# Calculated lattice parameter c and density of crystals of space group Pmc2_1 that contain nitrogen

For 7 crystals of space group Pmc2_1 that contain nitrogen, the lattice parameter c and density come from calculations with LDA in CP2K 2026.2. The table collects them.

```
crystal  c (Å)  density (g/cm³)
GaInN2   5.433             6.73
InAlN2   5.347             5.64
YGaN2    5.105             5.57
ScInN2   5.444             5.39
GaAlN2   5.069             4.85
ScGaN2   5.056             4.78
AlBN2    4.525             3.49
```

Of all crystals in the table, GaInN2 has the highest density and AlBN2 the lowest. The density and the lattice parameter c tend to rise together. A higher density usually comes with a larger lattice parameter c. InAlN2 and ScInN2 go against this. InAlN2 has a higher density (5.64 g/cm³ against 5.39 g/cm³), yet its lattice parameter c is smaller (5.347 Å against 5.444 Å). The mean density is 5.92 g/cm³ for the 3 crystals that contain indium, and 4.67 g/cm³ for the others.

With LDA, volumes tend to be slightly too small. This makes the densities slightly too high.